Below are the gap between filled and empty levels and maximum atomic spin moment of 6 antimony-doped crystals. All values were calculated with r2SCAN in GPAW 26.7.0.

```
crystal  crystal structure                      defect  gap between filled and empty levels (eV)  max. spin moment of an atom (μB)
Al2Se3                  R3  Sb-doped, cell of 40 atoms                                      0.00                              0.05
SiC                     Cm  Sb-doped, cell of 32 atoms                                      0.58                              0.11
GeCS4                  I-4  Sb-doped, cell of 30 atoms                                      0.46                              0.13
CdTe           zinc blende  Sb-doped, cell of 32 atoms                                      0.00                              0.20
Mg2TeSe             Pmn2_1  Sb-doped, cell of 32 atoms                                      0.62                              0.25
K2Te          antifluorite  Sb-doped, cell of 24 atoms                                      0.00                              0.27
```

The gap between filled and empty levels and the maximum atomic spin moment did not appear to be related in any clear way here.